## Computed mean nearest-neighbour distance and lattice parameter c for a set of crystals of space group P3_212

Calculated values (r2SCAN, VASP) of the mean nearest-neighbour distance and lattice parameter c for 8 crystals of space group P3_212 follow.

```json
[
  {"crystal": "TaSiC", "mean nearest-neighbour distance (Å)": 2.3223, "c (Å)": 5.887},
  {"crystal": "AlMoSi", "mean nearest-neighbour distance (Å)": 2.5762, "c (Å)": 6.580},
  {"crystal": "TaSiGe", "mean nearest-neighbour distance (Å)": 2.6127, "c (Å)": 6.652},
  {"crystal": "AlMoGe", "mean nearest-neighbour distance (Å)": 2.6184, "c (Å)": 6.675},
  {"crystal": "MoSiGe", "mean nearest-neighbour distance (Å)": 2.6015, "c (Å)": 6.679},
  {"crystal": "WSiGe", "mean nearest-neighbour distance (Å)": 2.6069, "c (Å)": 6.702},
  {"crystal": "TiTaSi", "mean nearest-neighbour distance (Å)": 2.7095, "c (Å)": 6.993},
  {"crystal": "HfTaSi", "mean nearest-neighbour distance (Å)": 2.7854, "c (Å)": 7.180}
]
```

Mean nearest-neighbour distance ranges from 2.3223 Å for TaSiC to 2.7854 Å for HfTaSi. Crystals with a larger lattice parameter c mostly have a larger mean nearest-neighbour distance as well. An exception: MoSiGe, with lattice parameter c 6.679 Å, has a mean nearest-neighbour distance of 2.6015 Å, while TaSiGe, with lattice parameter c 6.652 Å, has 2.6127 Å. So MoSiGe has the larger lattice parameter c, but its mean nearest-neighbour distance is smaller. Likewise, WSiGe and AlMoGe do not follow the trend. Of the two, WSiGe has the larger lattice parameter c (6.702 Å against 6.675 Å), while its mean nearest-neighbour distance, 2.6069 Å, is smaller than the 2.6184 Å of AlMoGe.